**Crystals of space group R3 compared by minimum direct gaps**

For 13 crystals of space group R3, the minimum direct gaps were calculated with revTPSS, using VASP 6.6.1. The results are collected in the table that follows. Before these calculations, the structures were relaxed with a different method, PBEsol. Mean atomic masses follow from the chemical formulas and are therefore not computed quantities.

| crystal | mean atomic mass (u) | minimum direct gap (eV) |
|---|---|---|
| Li2TaNbO6 | 38.4 | 3.6 |
| Li2BiSbO6 | 44.1 | 2.1 |
| Li2BiPO6 | 35.0 | 1.7 |
| TaNbAg2O6 | 58.6 | 1.8 |
| Sc2AlInO6 | 32.8 | 4.0 |
| Li2BiAsO6 | 39.4 | 1.9 |
| Hf3Ge3N8 | 61.8 | 1.5 |
| Li2TaAsO6 | 36.6 | 3.5 |
| NaLiNb2O6 | 31.2 | 3.2 |
| Ga2InP3 | 57.9 | 1.1 |
| Zr3Ge3N8 | 43.1 | 2.4 |
| ScAl2InO6 | 31.0 | 3.6 |
| Ge3Sn3N8 | 49.0 | 0.7 |

The minimum direct gap ranges from 0.7 eV for Ge3Sn3N8 to 4.0 eV for Sc2AlInO6. Where the mean atomic mass is higher, the minimum direct gap is generally smaller. The tendency does not hold everywhere. For Zr3Ge3N8, the mean atomic mass is 43.1 u, above the 35.0 u of Li2BiPO6, but the minimum direct gap of Zr3Ge3N8, 2.4 eV, is larger than that of Li2BiPO6, 1.7 eV.